Fermi velocity, mean nearest-neighbour distance and density of states near the Fermi level across crystals of space group P4/mmm

Here are 10 crystals of space group P4/mmm. We calculated their Fermi velocity, mean nearest-neighbour distance and density of states near the Fermi level with OFR2, using VASP. The mean atomic mass is here for reference. It's fixed by the formula, not computed.

| crystal | mean Fermi velocity (×10⁵ m/s) | mean nearest-neighbour distance (Å) | mean atomic mass (u) | DOS within 0.2 eV of the Fermi level (states/eV per atom) |
|---|---|---|---|---|
| Ga2PN | 5.37 | 2.3618 | 46.1 | 0.42 |
| FeNi | 5.04 | 2.4749 | 57.3 | 0.59 |
| Zr2TiAl | 3.24 | 2.9974 | 64.3 | 1.06 |
| Zr2TiZn | 2.57 | 2.9305 | 73.9 | 1.16 |
| Zr2TiIn | 2.85 | 3.0242 | 86.3 | 0.95 |
| CuPt | 3.75 | 2.6281 | 129.3 | 1.00 |
| InAuPd2 | 6.21 | 2.8201 | 131.2 | 0.19 |
| InAg2Au | 12.35 | 2.8867 | 131.9 | 0.28 |
| PdPt | 3.32 | 2.7568 | 150.8 | 1.84 |
| CdPt | 10.18 | 2.8419 | 153.7 | 0.27 |

For the density of states near the Fermi level, the two ends are PdPt at 1.84 states/eV per atom and InAuPd2 at 0.19 states/eV per atom. Put the density of states near the Fermi level next to the Fermi velocity. Mostly, when one goes up, the other goes down. But look at InAg2Au and InAuPd2. InAg2Au has the higher density of states near the Fermi level, 0.28 states/eV per atom against 0.19 states/eV per atom. Yet its Fermi velocity is higher: 12.35 ×10⁵ m/s against 6.21 ×10⁵ m/s.